Crystals of space group I422 and their formation energy, maximum atomic spin moment and volume per atom

The table lists formation energy, maximum atomic spin moment and volume per atom for 8 crystals of space group I422. All values were calculated with PBE in VASP 6.6.1.

```
crystal      formation energy (eV/atom)  max. spin moment of an atom (μB)  volume per atom (Å³)
V10NiSnSb4                        −0.06                              0.00                  15.9
Hf10NiBi5                         −0.14                              0.00                  22.2
Ti10Al4NiSb                       −0.28                              0.00                  16.8
Hf10CoSb5                         −0.46                              0.56                  20.9
Sc10CrBi5                         −0.43                              2.50                  24.0
MnRuSn4                           −0.08                              2.90                  20.1
NbMn10Bi5                          0.48                              3.43                  19.2
LiCr2InF8                         −2.40                              3.66                  12.2
```

The mean maximum atomic spin moment is 0.00 μB among the 3 crystals that contain nickel and 2.61 μB among the others. Across these crystals, knowing the volume per atom says little about the maximum atomic spin moment.